Calculated lattice parameter a, density and band gap of crystals of space group R3m

Below are 8 crystals of space group R3m with their lattice parameter a, density and band gap. We computed them with optB88-vdW, using Quantum ESPRESSO.

| crystal | a (Å) | density (g/cm³) | band gap (eV) |
|---|---|---|---|
| RbClO3 | 6.0496 | 3.287 | 4.9 |
| RbBrO3 | 6.1727 | 3.980 | 3.5 |
| RbIO3 | 6.3490 | 4.694 | 2.5 |
| LiYTe2 | 4.7603 | 3.971 | 1.5 |
| BiSbTeSe2 | 4.2311 | 6.720 | 0.4 |
| SbAsTeSe2 | 4.0565 | 5.863 | 0.4 |
| LiGaTe2 | 4.4010 | 4.580 | 0.0 |
| LiInTe2 | 4.5624 | 4.721 | 0.0 |

The series RbClO3 4.9 eV, RbBrO3 3.5 eV, RbIO3 2.5 eV shows the band gap decreasing steadily down the group. The lattice parameter a and the band gap mostly go together: a larger lattice parameter a usually means a larger band gap. Compare RbIO3 and RbClO3. RbIO3 has a larger lattice parameter a (6.3490 Å, against 6.0496 Å for RbClO3), but a smaller band gap (2.5 eV, against 4.9 eV). This also happens for LiGaTe2 and SbAsTeSe2. LiGaTe2 has the larger lattice parameter a, 4.4010 Å compared with 4.0565 Å. Still, the band gap of LiGaTe2 is smaller, 0.0 eV compared with 0.4 eV. The mean band gap is 0.5 eV for the 5 crystals that contain tellurium and 3.6 eV for the rest.